The table contains 9 crystals of space group C222 that contain cobalt. For each crystal it shows the formation energy, lattice parameter a and net spin moment per atom, calculated with PBEsol in VASP.

```
crystal	formation energy (eV/atom)	a (Å)	net moment per atom (μB)
Nb2Co2NiPtSi4	-0.61	5.1375	0.05
Hf2CoPt3Si4	-0.81	5.4590	0.06
Y2Fe3CoB4	-0.53	5.0576	0.07
Hf2CoNi3Si4	-0.83	5.2296	0.08
Zr2CoNi3Si4	-0.89	5.2594	0.09
ZrHfCo2Ni2Si4	-0.84	5.2268	0.10
Nb3Al4Co3Cu2	-0.02	5.1628	0.20
Ti2TaCo6	-0.18	4.4135	0.34
Fe3CoB4	-0.44	4.1063	0.51
```

When the crystals are compared by lattice parameter a, those with a larger lattice parameter a mostly have a lower formation energy. Hf2CoPt3Si4 and ZrHfCo2Ni2Si4 do not follow this tendency. Hf2CoPt3Si4 has the larger lattice parameter a (5.4590 Å against 5.2268 Å), but its formation energy is higher (−0.81 eV/atom against −0.84 eV/atom). Compare Nb2Co2NiPtSi4 and Nb3Al4Co3Cu2. Their lattice parameters a are close, 5.1375 Å against 5.1628 Å. Their formation energies are not: −0.61 eV/atom against −0.02 eV/atom. The lattice parameter a is largest for Hf2CoPt3Si4, at 5.4590 Å, and smallest for Fe3CoB4, at 4.1063 Å. The 5 crystals that contain silicon have a mean lattice parameter a of 5.2625 Å. The mean for the other crystals is 4.6851 Å.